Below are 11 point defects in crystals that contain tellurium. We calculated their distance to the site's neighbours and change in volume per atom with PBE+D3(BJ), using GPAW.

```
crystal	crystal structure	defect	mean distance to neighbours (Å)	change in volume (%)
Mo2Te2SeS	P3m1	P-doped, cell of 24 atoms	2.4424	-0.92
Mo2TeSe2S	P3m1	Cl-doped, +1.6% biaxial strain in the (0001) plane, cell of 24 atoms	2.4810	-0.22
GaIn3TeSe3	P3m1	16.7% Si	2.5010	-1.92
Pt4Te4Se3S	P3m1	25% As	2.5410	-2.96
Nb4TeSe7	P3m1	Ta-doped, cell of 36 atoms	2.5948	0.11
TaNbTe2S2	P-6m2	25% Br	2.6395	-0.90
Ga4Te3Se	P3m1	Cd-doped, cell of 32 atoms	2.7103	-0.17
Pt2Te2SeS	P3m1	I-doped, cell of 24 atoms	2.7704	4.61
Hf4Te3Se3S2	P3m1	Bi-doped, cell of 36 atoms	2.9304	0.20
In2Te5	Cmc2_1	25% Sn	3.0059	-0.89
MoTeSe	P-6m2	Bi-doped, cell of 24 atoms	3.0575	5.00
```

- As a rule, a larger change in volume per atom comes with a larger distance to the site's neighbours. There may be exceptions.
- The trend is not strict. For Ta-doped Nb4TeSe7 the change in volume per atom is 0.11 %, for In2Te5 with 25% Sn it is -0.89 %. So Ta-doped Nb4TeSe7 has the larger change in volume per atom. But the distance to the site's neighbours of Ta-doped Nb4TeSe7 (2.5948 Å) is smaller than that of In2Te5 with 25% Sn (3.0059 Å).
- Of all crystals in the table, Bi-doped MoTeSe has the largest change in volume per atom (5.00 %). Pt4Te4Se3S with 25% As has the smallest change in volume per atom (-2.96 %).